# Calculated density and volume per atom of crystals that contain fluorine

For 8 crystals that contain fluorine, the density and volume per atom were calculated in VASP 6.6.1 with BLYP+D3(BJ). The results are tabulated here. Unlike the other columns, the mean atomic mass follows directly from the formula.

```
crystal   structure  mean atomic mass (u)  density (g/cm³)  volume per atom (Å³)
Ba2IBrF2       P4mm                    87              5.2                 27.65
TlF          I4/mmm                   112              6.8                 27.31
KF        rock salt                    29              2.6                 18.56
PbF2       fluorite                    82              7.6                 17.81
ScF3      ReO3 type                    25              2.5                 16.77
CdF2       fluorite                    50              6.1                 13.63
TiNF           Pmmn                    27              4.0                 11.12
LiF       CsCl type                    13              2.8                  7.62
```

Range of the volume per atom: from 7.62 Å³ for LiF to 27.65 Å³ for Ba2IBrF2. In most cases, the mean atomic mass is higher where the volume per atom is larger. Ba2IBrF2 runs against this: its volume per atom is larger than that of TlF (27.65 Å³ against 27.31 Å³), yet its mean atomic mass is lower (87 u against 112 u).